### Table of lattice parameter a and density for crystals with the Heusler structure that contain mercury

Calculations with PET-OMat-S in UPET 0.3.1 were carried out for 15 crystals with the Heusler structure that contain mercury, and the resulting lattice parameter a and density are collected in the table. The mean atomic mass in the table is not a result of the calculations but follows directly from the formula.

| crystal | a (Å) | density (g/cm³) | mean atomic mass (u) |
|---|---|---|---|
| Eu2HgBi | 7.982 | 9.32 | 178.4 |
| Eu2InHg | 7.882 | 8.40 | 154.8 |
| Eu2CdHg | 7.833 | 8.53 | 154.2 |
| NaSrHg2 | 7.827 | 7.09 | 127.9 |
| La2ZnHg | 7.690 | 7.94 | 135.9 |
| LaMgHg2 | 7.436 | 9.12 | 141.1 |
| Y2ZnHg | 7.323 | 7.51 | 110.9 |
| LiNdHg2 | 7.281 | 9.50 | 138.1 |
| LiGdHg2 | 7.177 | 10.16 | 141.3 |
| CuHg2Sn | 7.102 | 10.82 | 145.9 |
| LiErHg2 | 7.051 | 10.90 | 143.8 |
| MgZn2Hg | 6.659 | 8.00 | 88.9 |
| Mn2CdHg | 6.629 | 9.64 | 105.7 |
| TiCo2Hg | 6.074 | 10.86 | 91.6 |
| MnNi2Hg | 6.070 | 11.08 | 93.2 |

A higher mean atomic mass mostly goes together with a larger lattice parameter a in this table. A counterexample is given by CuHg2Sn and NaSrHg2. Although CuHg2Sn has the higher mean atomic mass (145.9 u against 127.9 u), a smaller lattice parameter a is obtained for it (7.102 Å against 7.827 Å). When only the 3 crystals that contain europium are considered, the mean lattice parameter a is 7.899 Å. The rest average 7.027 Å. Of all entries, Eu2HgBi has the largest lattice parameter a, at 7.982 Å, while MnNi2Hg has the smallest lattice parameter a, at 6.070 Å.